Using the unnamed code, I obtained the change in volume per atom, substitution energy and distance to the site's neighbours of 21 point defects in crystals that contain selenium at the PBEsol level. These calculated values are listed in the table.

```
crystal        crystal structure                      defect  change in volume (%)  substitution energy (eV)  mean distance to neighbours (Å)
ZnCdTeSe                      Cm  Cu-doped, cell of 24 atoms                 −1.56                      1.04                             2.50
ZnCu2GeSe4                 I-42m   P-doped, cell of 32 atoms                 −1.03                      0.63                             2.26
Cu2ZnSnSe4                   I-4  As-doped, cell of 40 atoms                 −0.48                      1.36                             2.54
Pb6Te2Se3S                  P3m1  Sb-doped, cell of 36 atoms                 −0.47                      1.22                             2.92
Zn3Ga2Se6                     R3  As-doped, cell of 33 atoms                 −0.45                      1.73                             2.40
Cd3Hg3Te4Se2                  Cm  Al-doped, cell of 24 atoms                 −0.36                     −0.10                             2.66
HgSn2Pb3Se6                  P-1  Sb-doped, cell of 36 atoms                 −0.33                      0.67                             2.91
Mn2TeSe                    P-6m2  Sb-doped, cell of 36 atoms                 −0.33                      1.10                             2.72
MgZnSe2                     R-3m   P-doped, cell of 52 atoms                 −0.33                      1.99                             2.57
Mg2CdSe3                      Cc   P-doped, cell of 36 atoms                 −0.32                      2.81                             2.52
Ga2CuAgTe2Se2                 C2  Sb-doped, cell of 40 atoms                 −0.11                      0.95                             2.58
InCuSe2                    I-42d  Te-doped, cell of 32 atoms                  0.78                      2.45                             2.85
CdCu2SnTe2Se2               Fmm2   I-doped, cell of 32 atoms                  1.09                      0.08                             2.83
ZnAg2GeSe4                   I-4  Sn-doped, cell of 40 atoms                  1.15                     −0.21                             2.56
Pd3Se4                  I4_1/amd  Te-doped, cell of 28 atoms                  1.24                      0.07                             2.61
NiSbSe                     P2_13  Cr-doped, cell of 24 atoms                  1.24                      0.75                             2.55
GaCuSe2                    I-42d  Hg-doped, cell of 32 atoms                  1.30                      1.23                             2.61
Ag3SeNO3                     R3c   I-doped, cell of 32 atoms                  2.10                      2.00                             1.95
Cd2TeSe                     P3m1  Bi-doped, cell of 32 atoms                  2.18                      1.87                             2.97
In3AgP2Se2                 P-4m2  Te-doped, cell of 32 atoms                  2.88                      0.64                             2.86
ZnH4SeN2                    P2_1  Cd-doped, cell of 32 atoms                  3.46                      0.42                             2.30
```

The calculated distance to the site's neighbours is smallest for I-doped Ag3SeNO3, with 1.95 Å, and largest for Bi-doped Cd2TeSe, with 2.97 Å. Across this set, the distance to the site's neighbours does not follow the change in volume per atom in any clear way. Of the crystals in the table, 7 contain zinc. Their distance to the site's neighbours averages 2.45 Å, against 2.68 Å for all others. The defects considered here carry no charge. Their energies are referenced to the pure elements, with which atoms are exchanged.